Runs in w2dynamics 1.1.5 on the bands of Quantum ESPRESSO 7.5 with PBEsol+DMFT gave the quasiparticle mass enhancement, maximum instantaneous d-shell moment and Sommerfeld coefficient of the 11 crystals of two elements listed in the table. The crystal structures had been relaxed with r2SCAN before these calculations. DMFT describes the paramagnet at 600 K. Mean atomic masses were taken from the formulas, not from the calculations.

| crystal | mean atomic mass (u) | mass enhancement | max. instantaneous moment of a d shell (μB) | Sommerfeld coefficient γ (mJ/(K²·mol of atoms)) |
|---|---|---|---|---|
| VSi2 (Cmcm) | 35.7 | 1.2 | 1.82 | 1.65 |
| FeSi2 (fluorite) | 37.3 | 1.3 | 1.60 | 3.28 |
| MoP2 (Cmc2_1) | 52.6 | 1.1 | 1.71 | 0.47 |
| MoB (Cmcm) | 53.4 | 1.1 | 1.72 | 1.15 |
| MoB (I4_1/amd) | 53.4 | 1.1 | 1.72 | 0.82 |
| MoC (rock salt) | 54.0 | 1.1 | 1.73 | 1.53 |
| TiNi3 (Cu3Au type) | 56.0 | 1.2 | 1.61 | 0.88 |
| Cr3Ge (P6_3/mmc) | 57.2 | 1.4 | 1.96 | 3.01 |
| Ti5Se4 (I4/m) | 61.7 | 1.3 | 1.65 | 2.52 |
| NbAs2 (C2/m) | 80.9 | 1.1 | 1.71 | 0.18 |
| TaNi3 (P6_3/mmc) | 89.3 | 1.2 | 1.04 | 1.69 |

The Sommerfeld coefficient ranged from 0.18 mJ/(K²·mol of atoms) for NbAs2 up to 3.28 mJ/(K²·mol of atoms) for FeSi2. In most cases, a crystal with a larger Sommerfeld coefficient also showed a larger quasiparticle mass enhancement. MoC and TiNi3 were one exception. Although MoC had the larger Sommerfeld coefficient (1.53 mJ/(K²·mol of atoms), against 0.88 mJ/(K²·mol of atoms) for TiNi3), its quasiparticle mass enhancement of 1.1 was smaller than the 1.2 of TiNi3. Averaged over the 4 crystals that contain molybdenum, the Sommerfeld coefficient was 0.99 mJ/(K²·mol of atoms), against 1.89 mJ/(K²·mol of atoms) for the rest.